For 13 crystals that contain aluminium, the table gives band gap and effective hole mass as calculated with r2SCAN+D3(BJ) in VASP 6.6.1. The crystal structures were relaxed beforehand with another method, PBEsol. The column of mean atomic mass follows from the formula alone.

```
crystal      structure  mean atomic mass (u)  band gap (eV)  hole mass (mₑ)
AlN           wurtzite                    20          4.796            0.68
Al6GaN7            R3m                    24          3.415            0.73
Al3AsP2           P3m1                    36          1.678            0.34
AlInO3              Cm                    38          2.386            2.79
AlGaInP3          Imm2                    51          1.824            0.27
Al2SbAs          F-43m                    63          0.929            0.22
Al3Sb2As         I-4m2                    67          1.332            0.22
AlGa4As5           I-4                    68          1.290            0.15
Al2In4As3P3       Pmm2                    69          1.188            0.20
Al2In3As4P          Cm                    73          1.116            0.18
Al2GaSb2As        Imm2                    74          0.852            0.17
GaAlSb2         Pmc2_1                    85          0.813            0.16
AlGa4Sb5           I-4                    91          0.774            0.10
```

Of the crystals in the table, AlInO3 has the largest effective hole mass, 2.79 mₑ, and AlGa4Sb5 the smallest effective hole mass, 0.10 mₑ. Crystals with a larger effective hole mass mostly have a lower mean atomic mass, though not without exceptions. Compare AlInO3 with AlN: AlInO3 has the larger effective hole mass, 2.79 mₑ against 0.68 mₑ, and still its mean atomic mass (38 u) is higher than that of AlN (20 u).